Here you find 8 crystals that contain selenium. For each of them, the band gap, formation energy and effective electron mass were calculated with PBEsol in GPAW 26.7.0, and the table shows the results.

```
crystal,band gap (eV),formation energy (eV/atom),electron mass (mₑ)
Ge2SeS3 (C2),1.91,-0.31,0.655
Ge6Se7S5 (P1),1.68,-0.28,1.057
Zn4Be2Te3Se3 (Cm),1.35,-0.50,0.152
CsK3Se2S4 (Cm),1.06,-0.84,0.604
AlGaSeS2 (Cm),1.05,-0.77,0.574
Zn2Cd2Se3S (Fmm2),0.84,-0.63,0.086
RbKSe3 (Cm),0.63,-0.79,0.522
Lu2CdSe4 (spinel),0.49,-1.44,0.129
```

Crystals with a larger effective electron mass tend to have a larger band gap as well. One exception is AlGaSeS2, whose effective electron mass of 0.574 mₑ is larger than the 0.152 mₑ of Zn4Be2Te3Se3, whilst its band gap, 1.05 eV, is smaller than 1.35 eV. On average, the effective electron mass is 0.595 mₑ for the 5 crystals that contain sulfur. For the remaining crystals it is 0.268 mₑ.